### Band gap, effective electron mass and effective hole mass across crystals that contain hydrogen

For 6 crystals that contain hydrogen, the band gap, effective electron mass and effective hole mass were calculated with HISS, using the unnamed plane-wave code. The results are collected in the table that follows. All structures entered the calculations already relaxed, the relaxation having been done with HSE06+D3.

```
crystal   structure  band gap (eV)  electron mass (mₑ)  hole mass (mₑ)
H4SeC7         Pbca            3.6                2.47           1.609
H4CSN2       P2_1/c            6.1                1.08           2.800
TeH27C17        P-1            3.0                3.87           1.655
H4CN2O      P-42_1m            7.5                0.80           4.562
H4SeCN2      Pmc2_1            4.5                1.60           1.099
H3C4S2NO        P-1            2.3                1.10           0.876
```

A larger effective electron mass usually goes along with a smaller band gap, although the pattern is not strict. The tendency does not hold everywhere. For H4SeC7, the effective electron mass is 2.47 mₑ, above the 1.10 mₑ of H3C4S2NO, but the band gap of H4SeC7, 3.6 eV, is larger than that of H3C4S2NO, 2.3 eV. Although their effective electron masses are almost equal (1.08 mₑ for H4CSN2, 1.10 mₑ for H3C4S2NO), the two differ markedly in band gap, at 6.1 eV and 2.3 eV.